# Films that contain hafnium: band gap and ionisation energy

The values in this table are band gap and ionisation energy for 9 films that contain hafnium, calculated in GPAW 26.7.0 at the HSE06@PBE level. Before these calculations, the structures had been relaxed with a different method, r2SCAN.

```
crystal,crystal structure,film,band gap (eV),ionisation energy (eV)
HfSiO4(10-10),P6_3mc,5.1 Å,6.34,8.89
HfGeO4(010),Cmmm,6.6 Å,3.89,8.81
HfSnO4(100),Cmmm,13.4 Å,3.18,8.71
HfO2(100),P4_2/nmc,7.1 Å,5.59,7.04
ZrHfO4(001),P-42_1m,12.9 Å,5.52,6.93
HfSe2(001),P2_1/c,6.6 Å,2.27,6.59
ZrHfSe4(010),P2_1/m,4.0 Å,2.69,6.47
ZrHfS4(100),I-4m2,7.6 Å,1.88,6.33
Sr2HfSiO6(110),Fm-3m,5.5 Å,3.04,5.89
```

The ionisation energy and the band gap broadly move together here. A higher ionisation energy usually means a larger band gap, though not in every case. HfGeO4(010) goes against this. Its ionisation energy is higher than that of HfO2(100) (8.81 eV against 7.04 eV), yet its band gap is smaller (3.89 eV against 5.59 eV). The ionisation energy is highest for HfSiO4(10-10), with 8.89 eV, and lowest for Sr2HfSiO6(110), with 5.89 eV. The mean ionisation energy is 7.71 eV for the 6 crystals that contain oxygen and 6.46 eV for all the others. Compare HfSiO4(10-10) with HfGeO4(010): the ionisation energy is 8.89 eV versus 8.81 eV, nearly equal, but the band gap is 6.34 eV versus 3.89 eV.